For 11 crystals of space group P6_3/m, the table lists shear modulus and lattice parameter a. These are calculated values, obtained with PET-OMat-S in UPET.

| crystal | shear modulus (GPa) | a (Å) |
|---|---|---|
| Ge3Sb4 | 8.61 | 11.29 |
| Sn3As4 | 8.88 | 11.27 |
| Si3Sb4 | 9.38 | 11.23 |
| Sn3P4 | 13.84 | 10.85 |
| Si3As4 | 17.52 | 10.32 |
| Si3P4 | 30.81 | 9.78 |
| TlFe3Se3 | 9.32 | 9.06 |
| TlFe3S3 | 8.88 | 8.63 |
| Si3N4 | 117.78 | 7.66 |
| Sr3AlN3 | 34.01 | 7.64 |
| Sr3GaN3 | 37.63 | 7.62 |

The shear modulus ranges from 8.61 GPa for Ge3Sb4 up to 117.78 GPa for Si3N4. In most cases a higher shear modulus goes with a smaller lattice parameter a, although there are exceptions. Take Sn3P4 and TlFe3S3, which do not fit: the shear modulus of Sn3P4 is higher (13.84 GPa, against 8.88 GPa for TlFe3S3), whilst its lattice parameter a is larger (10.85 Å, against 8.63 Å). Averaged over the 3 crystals that contain nitrogen, the shear modulus is 63.14 GPa. For the others it is 13.40 GPa.